Ionisation energy and band gap in a set of films with (11-20) faces

What follows is a table of 7 films with (11-20) faces with their ionisation energy and band gap. None of the values is measured. All were calculated at the WC level using GPAW. For the structures themselves we relied on a previous relaxation with r2SCAN.

| crystal | crystal structure | film | ionisation energy (eV) | band gap (eV) |
|---|---|---|---|---|
| MgBeHgS3(11-20) | P3m1 | 7.7 Å | 5.863 | 1.913 |
| AlBN2(11-20) | P3m1 | 8.6 Å | 5.190 | 2.849 |
| GaInAsN(11-20) | P3m1 | 7.5 Å | 5.089 | 0.586 |
| InAlSb2(11-20) | P3m1 | 6.7 Å | 5.018 | 0.571 |
| YTlS2(11-20) | R-3m | 7.9 Å | 4.802 | 1.840 |
| CaZn2P2(11-20) | P-3m1 | 4.0 Å | 4.576 | 1.676 |
| Ba2TlPCl2(11-20) | P-6m2 | 8.9 Å | 2.888 | 0.491 |

The largest band gap in the table belongs to AlBN2(11-20), at 2.849 eV, and the smallest to Ba2TlPCl2(11-20), at 0.491 eV. As a rule, though not a strict one, the crystals with a higher ionisation energy are also those with a larger band gap.

The tendency does not always hold. For GaInAsN(11-20) the ionisation energy is 5.089 eV, for YTlS2(11-20) it is 4.802 eV. The band gap of GaInAsN(11-20) is 0.586 eV, which is smaller than the 1.840 eV of YTlS2(11-20). We see the same kind of departure with InAlSb2(11-20) and CaZn2P2(11-20). Here the ionisation energy is higher for InAlSb2(11-20) (5.018 eV) than for CaZn2P2(11-20) (4.576 eV), and still the band gap of InAlSb2(11-20) is smaller, at 0.571 eV as opposed to 1.676 eV for CaZn2P2(11-20). A close match in ionisation energy does not guarantee one in band gap. AlBN2(11-20) and GaInAsN(11-20), at 5.190 eV and 5.089 eV, have band gaps of 2.849 eV and 0.586 eV.